Data on point defects in crystals that contain chlorine: maximum atomic spin moment and maximum gap near the Fermi level

For 10 point defects in crystals that contain chlorine, the maximum atomic spin moment and maximum gap near the Fermi level were calculated with PBEsol using Quantum ESPRESSO 7.5, and the results are given below.

```
crystal      crystal structure                                                               defect  max. spin moment of an atom (μB)  max. gap near the Fermi level (eV)
CrH12IN4Cl2               C2/m                                            S-doped, cell of 40 atoms                              2.45                                 1.1
LiCl                      Immm  Se-doped, +1.6% biaxial strain in the (110) plane, cell of 32 atoms                              0.46                                 4.6
Cs2LiInCl6               Fm-3m                                                              8.33% O                              0.73                                 2.4
TlCl                      Cmcm                                           Se-doped, cell of 24 atoms                              0.32                                 1.7
KCl                  rock salt                                            O-doped, cell of 32 atoms                              0.95                                 4.0
CoCl2                        –                                                      14.3% Li, sheet                              2.53                                 0.9
SrCl2                 fluorite                                                               25% Se                              0.60                                 3.3
Sr3AsCl3                 Pm-3m                                         Cl vacancy, cell of 27 atoms                              0.03                                 0.8
AlH6ClO4                  C2/c                                            S-doped, cell of 48 atoms                              0.43                                 3.9
BaHCl                   P4/nmm                                     H interstitial, cell of 25 atoms                              0.05                                 2.5
```

The largest maximum gap near the Fermi level in the table belongs to Se-doped LiCl, at 4.6 eV, and the smallest to the Cl vacancy in Sr3AsCl3, at 0.8 eV. Sorting the crystals by maximum gap near the Fermi level reveals no clear pattern in the maximum atomic spin moment.